# Poisson's ratio and elastic constant C44 of crystals that contain oxygen

The table lists the Poisson's ratio and elastic constant C44 of 18 crystals that contain oxygen, calculated with PBE in CP2K 2026.2.

\begin{tabular}{lrr}
\hline
crystal & Poisson's ratio & C44 (GPa) \\
\hline
SiO2 (rutile) & 0.204 & 229.0 \\
BaVO3 (cubic perovskite) & 0.220 & 127.9 \\
AlBO3 (R-3c) & 0.222 & 104.1 \\
K2TaNbO6 (Fm-3m) & 0.229 & 98.1 \\
Ba2HfPbO6 (Fm-3m) & 0.233 & 77.9 \\
Li3AuO (Pm-3m) & 0.238 & 41.8 \\
SrPbO3 (cubic perovskite) & 0.245 & 48.4 \\
Mg2HfGeO6 (R3) & 0.271 & 68.9 \\
MgTiO3 (cubic perovskite) & 0.287 & 76.4 \\
BaSrSO (R3m) & 0.312 & 32.8 \\
Zn2GePbO6 (R3) & 0.313 & 54.0 \\
ZnO (rock salt) & 0.337 & 80.2 \\
In2CdO4 (spinel) & 0.343 & 58.0 \\
SiGeO4 (F-43m) & 0.348 & 62.4 \\
CaTaO3 (cubic perovskite) & 0.348 & 32.1 \\
MnZnSO (P3m1) & 0.356 & 19.3 \\
ScInCu2O4 (P-3m1) & 0.358 & 18.5 \\
HfSiO4 (F-43m) & 0.404 & 28.9 \\
\hline
\end{tabular}

Where the elastic constant C44 is higher, the Poisson's ratio is mostly lower. ZnO and Li3AuO do not fit. The elastic constant C44 is higher for ZnO (80.2 GPa against 41.8 GPa), while the Poisson's ratio of ZnO is higher (0.337 against 0.238). The highest Poisson's ratio in the table belongs to HfSiO4 (0.404), the lowest to SiO2 (0.204).

Some of these crystals exist only on paper. Calculations of this kind cannot tell which ones can be made.